### Crystals that contain hydrogen: densities

The table lists densities for 6 crystals that contain hydrogen, calculated with BLYP+D3(BJ) in the unnamed plane-wave code. The column for mean atomic mass is computed from the formula alone.

```
crystal            mean atomic mass (u)  density (g/cm³)
LuH2 (fluorite)                   59.00              9.7
HfH3 (Cu3Au type)                 45.38             10.6
HfH3 (I4/mmm)                     45.38             11.0
LaH3 (Fm-3m)                      35.48              5.6
VH (rock salt)                    25.98              6.0
TiH (rock salt)                   24.44              4.8
```

Crystals with a higher mean atomic mass tend to have a higher density as well. The tendency does not hold for LuH2 compared with HfH3 (I4/mmm). With mean atomic mass values of 59.00 u and 45.38 u, their densities are 9.7 g/cm³ and 11.0 g/cm³, so the density of LuH2 is lower. Density is mean atomic mass over volume per atom. For LuH2 the volume per atom is 10.1 Å³, for HfH3 (I4/mmm) it is 6.8 Å³. That gap is large enough that LuH2 is less dense despite its heavier atoms. HfH3 (I4/mmm) has the highest density, at 11.0 g/cm³. TiH has the lowest, at 4.8 g/cm³.